None of the values in this table are measured. The density of states near the Fermi level and maximum atomic spin moment of these 6 point defects in crystals that contain oxygen come from LDA calculations carried out in SIESTA 5.4.2. Keep in mind that the structures were not relaxed with the same method: the relaxation was done with r2SCAN.

| crystal | crystal structure | defect | DOS within 0.4 eV of the Fermi level (states/eV per atom) | max. spin moment of an atom (μB) |
|---|---|---|---|---|
| Fe2O3 | R-3c | 16.7% F | 1.071 | 3.633 |
| FeCO3 | R-3c | 25% B | 0.658 | 3.812 |
| CoPdO2 | R-3m | Co-on-Pd antisite, cell of 28 atoms | 0.611 | 1.571 |
| IrO2 | P4_2/mnm | Mn-doped, cell of 24 atoms | 0.490 | 2.154 |
| SrRuO3 | I4/mcm | 16.7% N | 0.466 | 0.284 |
| Al2NiO4 | spinel | Sn-doped, cell of 56 atoms | 0.464 | 1.545 |

- Of all the crystals listed, FeCO3 with 25% B has the largest maximum atomic spin moment (3.812 μB) and SrRuO3 with 16.7% N the smallest (0.284 μB).
- As a rule, the crystals with a larger maximum atomic spin moment also have a higher density of states near the Fermi level, though the rule is not strict.
- The tendency does not hold everywhere. Take FeCO3 with 25% B and Fe2O3 with 16.7% F: FeCO3 with 25% B has the larger maximum atomic spin moment, 3.812 μB against 3.633 μB, but its density of states near the Fermi level of 0.658 states/eV per atom is lower than the 1.071 states/eV per atom of Fe2O3 with 16.7% F.